**Calculated minimum direct gap, surface energy and electron affinity for films that contain oxygen**

This table gives calculated values of the minimum direct gap, surface energy and electron affinity for 11 films that contain oxygen. All calculations were carried out with HSE06 in VASP 6.6.1.

| crystal | crystal structure | film | minimum direct gap (eV) | surface energy (J/m²) | electron affinity (eV) |
|---|---|---|---|---|---|
| CaAl2O4(010) | P2_1/m | 9.4 Å | 5.35 | 0.985 | 1.02 |
| ZrO2(110) | P2_1/c | 7.3 Å | 5.44 | 1.296 | 1.63 |
| SrTa2O6(10-11) | P-31m | 10.4 Å | 6.04 | 0.711 | 2.24 |
| CaSnO3(10-11) | R-3 | 18.2 Å | 3.84 | 1.358 | 2.27 |
| HfO2(100) | P2_1/c | 10.0 Å | 5.27 | 1.823 | 3.08 |
| GaHO2(010) | Pnma | 7.4 Å | 4.37 | 1.298 | 3.36 |
| SiGeN2O(010) | Cc | 11.3 Å | 4.01 | 1.984 | 3.47 |
| Zn2GaNO2(100) | Cmc2_1 | 14.4 Å | 2.78 | 0.829 | 3.52 |
| Ga2O3(100) | Pbcn | 3.7 Å | 3.61 | 1.290 | 4.07 |
| LiInSi2O6(001) | C2/c | 5.1 Å | 2.93 | 1.296 | 4.09 |
| TiO2(101) | I4_1/amd | 10.5 Å | 4.64 | 0.564 | 4.42 |

Crystals with a larger minimum direct gap tend to have a smaller electron affinity, although the trend is not perfect. TiO2(101) and CaSnO3(10-11) go against this tendency. The minimum direct gap is larger for TiO2(101) (4.64 eV) than for CaSnO3(10-11) (3.84 eV), whereas the electron affinity of TiO2(101), 4.42 eV, is larger than that of CaSnO3(10-11), 2.27 eV. CaAl2O4(010) and HfO2(100) have nearly the same minimum direct gap (5.35 eV and 5.27 eV), but clearly different values of electron affinity: 1.02 eV and 3.08 eV.